Using ABINIT, we computed the minimum direct gaps of 7 crystals of space group P4/nmm at the G0W0@LDA level. The results are listed in the table. Prior to these calculations, the crystal structures were relaxed with PBE. The mean atomic mass listed in the table is not a calculated quantity but follows directly from the chemical formula.

```
crystal,minimum direct gap (eV),mean atomic mass (u)
LiMgP,2.64,20.7
SrHCl,6.05,41.4
KMgAs,1.70,46.1
BaHCl,5.48,57.9
NaMgSb,1.77,56.4
CaHCl,6.19,25.5
KLiTe,3.65,57.9
```

Among the crystals considered, CaHCl has the largest minimum direct gap (6.19 eV), whereas KMgAs has the smallest minimum direct gap (1.70 eV). Across the crystals listed, the mean atomic mass gives no reliable indication of the minimum direct gap. Each step down the group in the series CaHCl 6.19 eV, SrHCl 6.05 eV, BaHCl 5.48 eV is accompanied by a decrease in the minimum direct gap. The 3 crystals that contain chlorine have a mean minimum direct gap of 5.91 eV, compared with 2.44 eV for the remaining crystals.